For 8 crystals of space group Pmm2 that contain oxygen, the table gives the effective hole mass and volume per atom. These values come from calculations with PBEsol, carried out in VASP.

| crystal | hole mass (mₑ) | volume per atom (Å³) |
|---|---|---|
| SrZr2PbO6 | 0.84 | 14.32 |
| NaLiMn2O4 | 0.87 | 10.12 |
| HfPbBi2O6 | 1.09 | 16.93 |
| ScTi2AuO6 | 1.42 | 11.85 |
| HfSi2Ge2Sn3O16 | 1.43 | 10.40 |
| Ba2ScTaO6 | 1.64 | 13.82 |
| Ba3CdSn4O12 | 1.66 | 13.77 |
| Nb2O5 | 1.90 | 12.30 |

If we set the volume per atom against the effective hole mass, no clear pattern emerges for these crystals. No crystal in the table exceeds HfPbBi2O6 in volume per atom, which reaches 16.93 Å³ there, and none falls below NaLiMn2O4, at 10.12 Å³.